## Elastic constant C13, mean nearest-neighbour distance, Debye temperature and minimum optical phonon frequency in crystals that contain indium

Calculated with SevenNet-l3i5 in SevenNet: elastic constant C13, mean nearest-neighbour distance, Debye temperature and minimum optical phonon frequency of 9 crystals that contain indium.

| crystal | C13 (GPa) | mean nearest-neighbour distance (Å) | elastic Debye temperature (K) | min. optical phonon at Γ (cm⁻¹) |
|---|---|---|---|---|
| ScInO3 (R32) | 111.7 | 2.119 | 491.98 | 148.60 |
| InFeO3 (R3c) | 113.4 | 2.029 | 461.49 | 123.27 |
| Lu2GaInO6 (R3) | 107.7 | 2.086 | 402.07 | 115.43 |
| YScInN3 (I4mm) | 105.3 | 2.283 | 540.78 | 114.60 |
| Mg2GaInO5 (P6_3/mmc) | 91.8 | 1.997 | 474.35 | 45.05 |
| InTlSeS (R3m) | 30.2 | 2.866 | 180.01 | 41.27 |
| GaInBiAs (P3m1) | 29.5 | 2.707 | 147.99 | 40.73 |
| InCdSbSe (R3m) | 29.2 | 2.747 | 161.97 | 31.99 |
| InAuTeSe (P3m1) | 30.4 | 2.681 | 104.58 | 18.63 |

148.60 cm⁻¹ for ScInO3 is the highest minimum optical phonon frequency listed. The lowest is 18.63 cm⁻¹, for InAuTeSe. Crystals with a higher minimum optical phonon frequency mostly have a higher elastic constant C13 as well. Against the trend, GaInBiAs has a higher minimum optical phonon frequency than InAuTeSe, 40.73 cm⁻¹ against 18.63 cm⁻¹, and an elastic constant C13 that is lower, 29.5 GPa against 30.4 GPa. Split the table into the 3 crystals that contain selenium and the rest. The mean minimum optical phonon frequency is 30.63 cm⁻¹ in the first group and 97.95 cm⁻¹ in the second.